Computed formation energy and density of states near the Fermi level for a set of crystals of two elements

For 15 crystals of two elements, the formation energy and density of states near the Fermi level were calculated with MS2 using GPAW, and the results are collected in the following table.

<table>
<tr><th>crystal</th><th>structure</th><th>formation energy (eV/atom)</th><th>DOS within 0.2 eV of the Fermi level (states/eV per atom)</th></tr>
<tr><td>NbMo</td><td>CsCl type</td><td>-0.1321</td><td>0.6</td></tr>
<tr><td>AgAu</td><td>R-3m</td><td>-0.0480</td><td>0.3</td></tr>
<tr><td>TaAu</td><td>P4/mmm</td><td>-0.0775</td><td>0.7</td></tr>
<tr><td>LaB6</td><td>Pm-3m</td><td>-0.5655</td><td>0.1</td></tr>
<tr><td>NbGe2</td><td>P6_222</td><td>-0.4865</td><td>0.4</td></tr>
<tr><td>TiV</td><td>WC type</td><td>0.2194</td><td>1.6</td></tr>
<tr><td>PdTe</td><td>NiAs type</td><td>-0.4139</td><td>0.5</td></tr>
<tr><td>HfMo</td><td>CsCl type</td><td>0.0447</td><td>1.8</td></tr>
<tr><td>Cu2C</td><td>antifluorite</td><td>1.0050</td><td>0.5</td></tr>
<tr><td>Si5Pb</td><td>P3m1</td><td>0.2754</td><td>0.1</td></tr>
<tr><td>TiN</td><td>rock salt</td><td>-1.8172</td><td>0.4</td></tr>
<tr><td>LiAl2</td><td>fluorite</td><td>0.2060</td><td>0.4</td></tr>
<tr><td>AgPt</td><td>WC type</td><td>-0.0225</td><td>0.4</td></tr>
<tr><td>BP</td><td>WC type</td><td>1.0138</td><td>0.3</td></tr>
<tr><td>WS</td><td>WC type</td><td>0.2172</td><td>0.9</td></tr>
</table>

No clear relation between the density of states near the Fermi level and the formation energy is apparent in this table. At 1.0138 eV/atom, the formation energy of BP is highest among these crystals, and at -1.8172 eV/atom, that of TiN is lowest.